A table of minimum direct gap, density and mean nearest-neighbour distance for crystals of three elements

For 11 crystals of three elements, the minimum direct gap, density and mean nearest-neighbour distance were calculated with RPBE using SIESTA, and the results are given below. The densities from RPBE are usually slightly too low, because the volumes it gives are slightly larger than measured.

| crystal | structure | minimum direct gap (eV) | density (g/cm³) | mean nearest-neighbour distance (Å) |
|---|---|---|---|---|
| KCaF3 | cubic perovskite | 6.44 | 2.4 | 2.464 |
| AlBN2 | P3m1 | 5.03 | 3.2 | 1.657 |
| KBiF4 | Cmmm | 3.62 | 4.2 | 2.356 |
| La2SO2 | P-3m1 | 3.39 | 5.5 | 2.573 |
| Al5As3P2 | R3m | 1.98 | 3.0 | 2.445 |
| CaPdF6 | R-3 | 1.90 | 3.6 | 2.002 |
| CdSeO4 | Cmcm | 1.59 | 4.6 | 1.831 |
| MgCdTe2 | P3m1 | 1.40 | 4.5 | 2.863 |
| WSnO5 | Pm | 1.29 | 6.4 | 1.927 |
| Al2GaSb3 | P3m1 | 0.41 | 4.3 | 2.725 |
| Sn4PbTe5 | I4/mmm | 0.37 | 6.3 | 3.247 |

The density ranges from 2.4 g/cm³ for KCaF3 to 6.4 g/cm³ for WSnO5. Crystals with a larger minimum direct gap mostly have a lower density. Compared with Al2GaSb3, La2SO2 has a larger minimum direct gap (3.39 eV against 0.41 eV) but a higher density (5.5 g/cm³ against 4.3 g/cm³), which runs against the trend. Another exception is found for KBiF4. With 3.62 eV, its minimum direct gap is larger than the 1.98 eV of Al5As3P2, but its density (4.2 g/cm³) is higher than that of Al5As3P2 (3.0 g/cm³). Taking the 3 crystals that contain oxygen separately, their mean density is 5.5 g/cm³, compared with 3.9 g/cm³ for the remaining crystals.